This table holds calculated volume per atom and formation energy for 9 crystals of space group P6_3/mmc. The method is WC, the program GPAW. Mean atomic masses are taken from the formulas, not from the calculations.

| crystal | volume per atom (Å³) | mean atomic mass (u) | formation energy (eV/atom) |
|---|---|---|---|
| HfW3C2 | 13.2 | 126 | 0.0949 |
| AlP | 19.5 | 29 | −0.3448 |
| AuSn | 27.0 | 158 | −0.0610 |
| BaLiPdH3 | 14.2 | 42 | −0.4890 |
| ScGaO3 | 11.2 | 33 | −2.7462 |
| PbTe | 41.3 | 167 | −0.2225 |
| YCrGe3 | 17.5 | 72 | −0.4150 |
| ScN | 13.1 | 29 | −1.9380 |
| GaInO3 | 11.8 | 47 | −1.7676 |

Crystals with a larger volume per atom mostly have a higher formation energy as well. Compare AlP with HfW3C2: volume per atom 19.5 Å³ against 13.2 Å³, formation energy −0.3448 eV/atom against 0.0949 eV/atom. The volume per atom of AlP is larger, and still its formation energy is lower. The volume per atom is largest for PbTe and smallest for ScGaO3, at 41.3 Å³ and 11.2 Å³. The volume per atom hardly differs between HfW3C2 (13.2 Å³) and ScN (13.1 Å³), while the formation energy does (0.0949 eV/atom against −1.9380 eV/atom).